**Calculated maximum shift of a host atom and density of states near the Fermi level for point defects in crystals that contain indium**

The data set contains 6 point defects in crystals that contain indium. For each, the maximum shift of a host atom and density of states near the Fermi level were calculated with PBE, using VASP.

| crystal | crystal structure | defect | max. shift of a host atom (Å) | DOS within 0.4 eV of the Fermi level (states/eV per atom) |
|---|---|---|---|---|
| Ti4AlInN2 | P-6m2 | In-on-Ti antisite (site 1 of 2), cell of 32 atoms | 0.19 | 0.5 |
| GaIn3Pt2 | P-4m2 | Ga interstitial, cell of 25 atoms | 0.21 | 0.4 |
| InAgAu3 | P3m1 | In vacancy, cell of 29 atoms | 0.27 | 0.4 |
| InN | I4/mmm | In interstitial, −0.75% biaxial strain in the (001) plane, cell of 33 atoms | 0.57 | 0.2 |
| AlInSbP | R3m | Al-on-Sb antisite, cell of 28 atoms | 0.60 | 0.3 |
| InCu3O2 | R-3m | O interstitial, cell of 25 atoms | 0.99 | 0.2 |

In general, a higher density of states near the Fermi level is accompanied by a smaller maximum shift of a host atom, with some exceptions. One case that departs from this is the Al-on-Sb antisite in AlInSbP, whose density of states near the Fermi level of 0.3 states/eV per atom exceeds the 0.2 states/eV per atom of the In interstitial in InN, while its maximum shift of a host atom of 0.60 Å is larger than the 0.57 Å of the In interstitial in InN.